### Young's modulus and Debye temperature of crystals that contain tin: calculated values

The table lists the calculated Young's modulus and Debye temperature of 14 crystals that contain tin. All values were obtained with PET-OMat-S in UPET 0.3.1.

```
crystal,structure,Young's modulus (GPa),elastic Debye temperature (K)
Ag2AuPdSn2,P4/nmm,41,146.73
InCuSn2,P-3m1,34,153.96
GdYPt2Sn2,R3m,50,155.74
Cd3Pt3SnSb,Pm,52,156.18
PdPtSn2,P-3m1,89,213.04
Cu4Hg2GeSnS8,Amm2,64,253.72
CoAg2Sn2,P-6m2,102,260.59
Ni3SiSn3,Cm,114,303.83
Li18Si3Sn5,P3m1,52,342.76
Ta2NiSnO8,C2/m,108,352.25
Si5GeSn2,Amm2,103,374.81
Si3GeSnC,Cm,99,376.60
SnO2,Pbcn,201,486.44
Si4GeSn2C5,Pm,244,625.98
```

- The Debye temperature and the Young's modulus tend to rise together: where the Debye temperature is higher, the Young's modulus is mostly higher as well.
- The tendency does not hold for Si3GeSnC compared with Ni3SiSn3. Although the Debye temperature of Si3GeSnC is higher, at 376.60 K against 303.83 K, its Young's modulus of 99 GPa is lower than the 114 GPa of Ni3SiSn3.
- Si4GeSn2C5 shows the highest Debye temperature in the table, 625.98 K. The lowest Debye temperature, 146.73 K, belongs to Ag2AuPdSn2.
- Averaged over the 5 crystals that contain silicon, the Debye temperature is 404.80 K. For the remaining crystals it is 242.07 K.